PET-MAD-S 1.6 calculations in UPET 0.3.1 give the basal-plane lattice thermal conductivity at 300 K, transverse speed of sound and volume per atom of the 7 crystals that contain mercury listed here. Mean atomic masses are taken from the formulas, not from the calculations.

\begin{tabular}{lrrrr}
\hline
crystal & basal-plane lattice thermal conductivity at 300 K (W/(m K)) & transverse speed of sound (km/s) & mean atomic mass (u) & volume per atom (Å³) \\
\hline
Al2HgS4 (I-4) & 2.64 & 2.44 & 55 & 22.783 \\
CaHgF4 (P4/mmm) & 3.17 & 2.24 & 53 & 13.893 \\
CaHgF4 (P4/nmm) & 2.73 & 2.20 & 53 & 13.884 \\
ZnHgS2 (P3m1) & 1.82 & 1.83 & 83 & 22.656 \\
Al2HgTe4 (I-4) & 2.02 & 1.79 & 109 & 32.906 \\
Zn3Hg3Se2S4 (P3m1) & 1.60 & 1.78 & 90 & 23.819 \\
ZnHgSeS (R3m) & 2.16 & 1.78 & 94 & 24.352 \\
\hline
\end{tabular}

Averaged over the 3 crystals that contain zinc, the transverse speed of sound is 1.80 km/s, against 2.17 km/s for the others. Crystals with a higher transverse speed of sound mostly have a lower mean atomic mass. One exception is Al2HgS4. Its transverse speed of sound is higher than that of CaHgF4 (P4/nmm), 2.44 km/s against 2.20 km/s, but its mean atomic mass is higher, 55 u against 53 u.